The table below lists the Fermi velocity, volume per atom and density of 10 crystals that contain indium, calculated with PBEsol in GPAW.

```json
[
  {"crystal": "AlInP2", "structure": "P-6m2", "mean Fermi velocity (×10⁵ m/s)": 3.71, "volume per atom (Å³)": 22.078, "density (g/cm³)": 3.8},
  {"crystal": "LiIn", "structure": "CsCl type", "mean Fermi velocity (×10⁵ m/s)": 12.38, "volume per atom (Å³)": 18.620, "density (g/cm³)": 5.4},
  {"crystal": "InNiSb2", "structure": "P-4m2", "mean Fermi velocity (×10⁵ m/s)": 5.23, "volume per atom (Å³)": 27.204, "density (g/cm³)": 6.4},
  {"crystal": "GaInSbN", "structure": "Pmm2", "mean Fermi velocity (×10⁵ m/s)": 7.72, "volume per atom (Å³)": 20.852, "density (g/cm³)": 6.4},
  {"crystal": "GaInAs2", "structure": "R-3m", "mean Fermi velocity (×10⁵ m/s)": 7.95, "volume per atom (Å³)": 20.596, "density (g/cm³)": 6.7},
  {"crystal": "LaIn", "structure": "CsCl type", "mean Fermi velocity (×10⁵ m/s)": 3.31, "volume per atom (Å³)": 29.454, "density (g/cm³)": 7.2},
  {"crystal": "InCu2", "structure": "P6/mmm", "mean Fermi velocity (×10⁵ m/s)": 11.23, "volume per atom (Å³)": 14.631, "density (g/cm³)": 9.2},
  {"crystal": "InAg", "structure": "R-3m", "mean Fermi velocity (×10⁵ m/s)": 11.76, "volume per atom (Å³)": 19.990, "density (g/cm³)": 9.2},
  {"crystal": "InAg3", "structure": "P-3m1", "mean Fermi velocity (×10⁵ m/s)": 10.65, "volume per atom (Å³)": 18.145, "density (g/cm³)": 10.0},
  {"crystal": "LuInAg2", "structure": "Heusler", "mean Fermi velocity (×10⁵ m/s)": 7.77, "volume per atom (Å³)": 19.622, "density (g/cm³)": 10.7}
]
```

Crystals with a larger volume per atom mostly have a lower Fermi velocity. It does not hold for LiIn and InCu2. Here the crystal with the larger volume per atom, LiIn (18.620 Å³ against 14.631 Å³), is also the one whose Fermi velocity is higher (12.38 ×10⁵ m/s against 11.23 ×10⁵ m/s). LaIn has the largest volume per atom in the table, at 29.454 Å³, and InCu2 the smallest, at 14.631 Å³.